## Table of band gap, ionisation energy and electron affinity for films with (100) faces that contain oxygen

We use the unnamed code to calculate, with HISS, the band gap, ionisation energy and electron affinity of 6 films with (100) faces that contain oxygen. The table collects the results. The calculations start from crystal structures that HSE06 has already relaxed.

```
crystal        crystal structure    film  band gap (eV)  ionisation energy (eV)  electron affinity (eV)
BaY2NiO5(100)               Immm   5.6 Å           3.66                   5.225                     1.6
Sr2TiO4(100)              I4/mmm   3.9 Å           4.63                   5.575                     0.9
Zn2GaNO2(100)             Cmc2_1   4.8 Å           3.75                   6.550                     2.8
Pb3O4(100)                  Pbam  13.6 Å           2.69                   6.986                     4.3
TeO2(100)             P2_12_12_1  10.7 Å           4.51                   7.862                     3.4
Ga2O3(100)                  Pbcn   7.4 Å           5.15                   8.070                     2.9
```

We find the largest electron affinity for Pb3O4(100), at 4.3 eV, and the smallest electron affinity for Sr2TiO4(100), at 0.9 eV. Where the electron affinity is larger, the ionisation energy tends to be higher too. Pb3O4(100) and Ga2O3(100) break the tendency. The electron affinity is larger for Pb3O4(100) (4.3 eV, against 2.9 eV), while the ionisation energy is lower for Pb3O4(100) (6.986 eV, against 8.070 eV).